Work function and surface energy of films with (11-20) faces

Using PBEsol in VASP 6.6.1, we calculated the work function and surface energy of 10 films with (11-20) faces, and the results are listed below.

| crystal | crystal structure | film | work function (eV) | surface energy (J/m²) |
|---|---|---|---|---|
| ZrHfC2(11-20) | P-6m2 | 8.3 Å | 3.6 | 3.637 |
| V2C(11-20) | CdI2 type | 4.3 Å | 3.9 | 3.616 |
| TiNbAl2Ru4(11-20) | R-3m | 4.3 Å | 4.7 | 2.651 |
| VSiC2(11-20) | P3m1 | 4.7 Å | 4.6 | 2.442 |
| ZrHf(11-20) | WC type | 11.1 Å | 3.2 | 1.937 |
| YAuGe(11-20) | P6_3mc | 8.8 Å | 3.9 | 1.471 |
| GePbC(11-20) | P-3m1 | 5.8 Å | 4.6 | 0.835 |
| KCrS2(11-20) | R-3m | 5.4 Å | 3.2 | 0.593 |
| SnPb(11-20) | R-3m | 5.1 Å | 4.1 | 0.436 |
| Bi(11-20) | R-3m | 9.0 Å | 4.0 | 0.423 |

There is no obvious link between work function and surface energy among these crystals.